The table summarizes G0W0@PBE results from VASP for the band gaps of 6 crystals of space group R-3. The crystal structures had been relaxed beforehand with r2SCAN. The mean atomic mass in the table requires no calculation, since it follows from the formula.

| crystal | band gap (eV) | mean atomic mass (u) |
|---|---|---|
| TaPb2BiO6 | 2.23 | 90.0 |
| TaSn2BiO6 | 2.52 | 72.3 |
| InTlB2O6 | 3.17 | 43.7 |
| ScSbO3 | 3.83 | 42.9 |
| ZnGeO3 | 4.31 | 37.2 |
| RbPF6 | 12.20 | 28.8 |

The band gap spans from 2.23 eV for TaPb2BiO6 up to 12.20 eV for RbPF6. The ranking by mean atomic mass is the exact reverse of the ranking by band gap.